This table holds band gap and mean nearest-neighbour distance for 8 crystals that contain sulfur. The calculations used PBE as implemented in VASP 6.6.1. The column with mean atomic mass needs no calculation. The formula fixes it.

\begin{tabular}{lrrrr}
\hline
crystal & structure & band gap (eV) & mean nearest-neighbour distance (Å) & mean atomic mass (u) \\
\hline
TiMoS5 & Pm & 0.00 & 2.330 & 43.45 \\
Al3CuTe2S3 & P-62m & 0.00 & 2.339 & 55.10 \\
Ga2Ag2TeS3 & C2 & 0.71 & 2.425 & 72.37 \\
ZnW6SiS6 & P-6 & 0.00 & 2.512 & 99.20 \\
ZnCd3Se2S2 & I4/mmm & 0.00 & 2.692 & 78.08 \\
HgSbS2 & R-3m & 0.00 & 2.833 & 96.62 \\
Sr4S3O & Pm-3m & 2.12 & 2.953 & 57.83 \\
Ba2SI2 & Ibam & 2.73 & 3.210 & 112.10 \\
\hline
\end{tabular}

The mean nearest-neighbour distance and the mean atomic mass mostly go together: a larger mean nearest-neighbour distance usually means a higher mean atomic mass. The trend fails for Sr4S3O and ZnW6SiS6. Sr4S3O has the larger mean nearest-neighbour distance of the two, 2.953 Å against 2.512 Å. Still, its mean atomic mass is lower, at 57.83 u against 99.20 u. Of all crystals here, Ba2SI2 has the largest mean nearest-neighbour distance (3.210 Å) and TiMoS5 the smallest mean nearest-neighbour distance (2.330 Å).

PBE usually gives band gaps smaller than those measured.